# The mean nearest-neighbour distance and density of states near the Fermi level of crystals that contain scandium

For 13 crystals that contain scandium, the table gives the mean nearest-neighbour distance and density of states near the Fermi level. These are calculated values, obtained with PBEsol in GPAW 26.7.0. The mean atomic mass is not a result of the calculations. It follows directly from the formula.

| crystal | mean nearest-neighbour distance (Å) | mean atomic mass (u) | DOS within 0.2 eV of the Fermi level (states/eV per atom) |
|---|---|---|---|
| Mg2ScTa (Pmm2) | 2.90 | 69 | 1.0 |
| ScZrInC (P-6m2) | 2.49 | 66 | 0.6 |
| ScVGe4 (F222) | 2.64 | 64 | 0.4 |
| ScWC2 (P6_3/mmc) | 2.19 | 63 | 0.7 |
| Sc4ZnGa2Ru (R-3m) | 2.79 | 61 | 0.5 |
| LiScZn4Ge4 (P4mm) | 2.54 | 60 | 0.3 |
| ScTaGe2S6 (Fm-3m) | 2.58 | 56 | 0.3 |
| Sc3InN (Pm-3m) | 2.39 | 53 | 0.5 |
| ScV (CsCl type) | 2.90 | 48 | 1.2 |
| ScCu2PS2 (I4/mmm) | 2.40 | 45 | 0.7 |
| ScMoC2 (P6_3/mmc) | 2.18 | 41 | 0.6 |
| ScAl2 (cubic Laves) | 2.82 | 33 | 0.6 |
| ScAl3 (Cu3Au type) | 2.88 | 31 | 0.3 |

In this table there is no clear relation between the density of states near the Fermi level and the mean nearest-neighbour distance.